This table gathers calculated values of density of states near the Fermi level and Fermi velocity for 7 crystals with the fcc structure. The calculations used RPBE and were run in PySCF. The crystal structures were relaxed beforehand with PBEsol.

| crystal | DOS within 0.2 eV of the Fermi level (states/eV per atom) | mean Fermi velocity (×10⁵ m/s) |
|---|---|---|
| Pd | 2.1 | 2.90 |
| Ta | 1.2 | 5.84 |
| Pr | 6.7 | 1.24 |
| Y | 1.5 | 3.75 |
| Pt | 1.8 | 4.30 |
| Ni | 1.5 | 3.02 |
| Co | 1.1 | 3.97 |

In this set, the Fermi velocity spans 1.24 ×10⁵ m/s (Pr) to 5.84 ×10⁵ m/s (Ta). Crystals with a higher Fermi velocity tend to have a lower density of states near the Fermi level. Compare Pt and Y: the Fermi velocity is higher for Pt (4.30 ×10⁵ m/s against 3.75 ×10⁵ m/s), while the density of states near the Fermi level of Pt is higher (1.8 states/eV per atom against 1.5 states/eV per atom).